## Crystals that contain zirconium: calculated degree of spin polarisation near the Fermi level, density and volume per atom

The following table gives calculated values of degree of spin polarisation near the Fermi level, density and volume per atom for 8 crystals that contain zirconium. The calculations were carried out in VASP at the LDA level.

| crystal | structure | degree of spin polarisation (%) | density (g/cm³) | volume per atom (Å³) |
|---|---|---|---|---|
| ZrCoF6 | Fm-3m | 100 | 3.538 | 15.499 |
| SrZrFe2O6 | P4/mmm | 57 | 6.508 | 9.862 |
| ZrCr4N5 | I4/mmm | 27 | 6.824 | 8.984 |
| ZrCrN2 | P4/mmm | 10 | 6.909 | 10.290 |
| ZrCrN2 | R-3m | 67 | 7.242 | 9.816 |
| Zr6MnTe2 | P-62m | 3 | 7.864 | 20.119 |
| ZrRuPb2O6 | Pmm2 | 11 | 8.997 | 12.970 |
| ZrTa2Fe | P4/mmm | 3 | 12.886 | 16.396 |

Crystals with a higher degree of spin polarisation near the Fermi level tend to have a lower density, although the trend is not strict. Not all crystals follow the trend, as ZrCrN2 (R-3m) and ZrCr4N5 show. The degree of spin polarisation near the Fermi level is higher for ZrCrN2 (R-3m) (67 % versus 27 %), but the density of ZrCrN2 (R-3m), 7.242 g/cm³, is higher than that of ZrCr4N5, 6.824 g/cm³.